Crystals of three elements and their Young's modulus, mean nearest-neighbour distance and elastic constant C44

The table lists 13 crystals of three elements together with their Young's modulus, mean nearest-neighbour distance and elastic constant C44, as calculated with EAM in LAMMPS 22 Jul 2025.

| crystal | structure | Young's modulus (GPa) | mean nearest-neighbour distance (Å) | C44 (GPa) |
|---|---|---|---|---|
| Ti2CuAg | P3m1 | 91 | 2.773 | 32.57 |
| TiTaMo2 | P4mm | 224 | 2.768 | 100.23 |
| TiTaMo | P3m1 | 186 | 2.767 | 55.24 |
| Ta5CoMo4 | P4/mmm | 209 | 2.746 | 91.73 |
| TiAlPt4 | F-43m | 106 | 2.735 | 40.27 |
| Al3Cu3Ag | R3m | 82 | 2.657 | 31.83 |
| Cu9Au2Pt | P-3m1 | 87 | 2.600 | 27.16 |
| Fe2Co3Ag3 | P4mm | 132 | 2.549 | 80.76 |
| Fe4Ni3Pt | I4/mmm | 135 | 2.517 | 96.19 |
| Co2Ni3Pd | P3m1 | 171 | 2.503 | 56.02 |
| Fe9CoPd2 | P4/mmm | 189 | 2.491 | 110.69 |
| Fe4Co3Pd | P4/mmm | 176 | 2.458 | 119.89 |
| Fe7Co4Ni3 | P4mm | 151 | 2.458 | 117.77 |

On the whole, the elastic constant C44 follows the Young's modulus upward, although some crystals may not fit the trend. The trend does not hold for TiTaMo compared with Fe4Ni3Pt. With 186 GPa against 135 GPa, TiTaMo has the higher Young's modulus, but its elastic constant C44 of 55.24 GPa is lower than that of Fe4Ni3Pt, which is 96.19 GPa. TiTaMo and Fe9CoPd2 have almost the same Young's modulus (186 GPa and 189 GPa), but their elastic constant C44 differs clearly, 55.24 GPa against 110.69 GPa. The mean elastic constant C44 is 30.52 GPa among the 3 crystals that contain copper and 86.88 GPa among those that don't. The elastic constant C44 ranges from 27.16 GPa for Cu9Au2Pt up to 119.89 GPa for Fe4Co3Pd.